For 7 crystals that contain indium, the density and minimum optical phonon frequency were calculated with PBEsol, using Quantum ESPRESSO, and are listed in the table.

\begin{tabular}{lrrr}
\hline
crystal & structure & density (g/cm³) & min. optical phonon at Γ (cm⁻¹) \\
\hline
VInO4 & Cmcm & 4.711 & 101.89 \\
GaInAs2 & P3m1 & 5.455 & 42.96 \\
GaInSb2 & P-4m2 & 5.657 & 41.11 \\
GaIn2Sb3 & I-4m2 & 5.668 & 36.71 \\
ScInN2 & P4/nmm & 6.584 & 114.91 \\
Y2InN3 & I4/mmm & 6.718 & 102.25 \\
In2TeSe & P4/mmm & 7.239 & -31.55 \\
\hline
\end{tabular}

The density is highest for In2TeSe and lowest for VInO4, with values of 7.239 g/cm³ and 4.711 g/cm³. Across these entries, the density and the minimum optical phonon frequency vary without an evident pattern between them. Imaginary phonon frequencies are given here as negative values. A structure with one or more of them is not stable in this form.